**Crystals with the spinel structure: Debye temperature and refractive index**

We calculate the Debye temperature and refractive index of 6 crystals with the spinel structure with PBEsol, using Quantum ESPRESSO, and collect the values in the table below.

```
crystal   elastic Debye temperature (K)  long-wavelength refractive index
Ge2SiN4                           907.8                              2.52
MgAl2O4                           823.5                              1.77
MgGa2O4                           589.4                              1.93
CdAl2O4                           554.6                              1.94
MgAl2Se4                          301.6                              2.65
Ga2CdS4                           301.3                              2.82
```

In most cases, a crystal with a higher refractive index has a lower Debye temperature. An exception is Ge2SiN4: its refractive index of 2.52 is higher than that of MgGa2O4 (1.93), while its Debye temperature of 907.8 K is higher than that of MgGa2O4 (589.4 K). Ge2SiN4 has the highest Debye temperature in the table, 907.8 K, and Ga2CdS4 has the lowest, 301.3 K.